Calculated density, formation energy and mean nearest-neighbour distance for crystals of three elements

The table lists 9 crystals of three elements. For each, it gives the density, formation energy and mean nearest-neighbour distance. All values were calculated with r2SCAN in VASP 6.6.1.

| crystal | structure | density (g/cm³) | formation energy (eV/atom) | mean nearest-neighbour distance (Å) |
|---|---|---|---|---|
| Ga6Sb5As | Cm | 5.5 | -0.2409 | 2.5895 |
| MgCu2Te2 | P-4m2 | 5.7 | -0.3423 | 2.6872 |
| ZrTi2N3 | P-3m1 | 6.1 | -1.9347 | 2.1636 |
| ZnOsO4 | P2/c | 8.1 | -1.1811 | 1.9038 |
| PdPtAs4 | P-1 | 8.3 | -0.3950 | 2.4337 |
| Hg2Pb3Te5 | C2/m | 8.6 | -0.2876 | 3.1258 |
| Pd3PtSi4 | Cmc2_1 | 8.8 | -0.5677 | 2.4340 |
| MgCo6Sn6 | P6/mmm | 8.8 | 0.0882 | 2.6229 |
| Ag3Pd3Sn2 | R3m | 10.6 | -0.2691 | 2.7803 |

Among these crystals, MgCo6Sn6 has the highest formation energy. ZrTi2N3 has the lowest one. The formation energy and the mean nearest-neighbour distance tend to rise together. A higher formation energy usually comes with a larger mean nearest-neighbour distance. Some crystals may not follow. MgCo6Sn6 and Hg2Pb3Te5 break this trend. MgCo6Sn6 has the higher formation energy of the two, 0.0882 eV/atom against -0.2876 eV/atom. Yet its mean nearest-neighbour distance is smaller: 2.6229 Å against 3.1258 Å.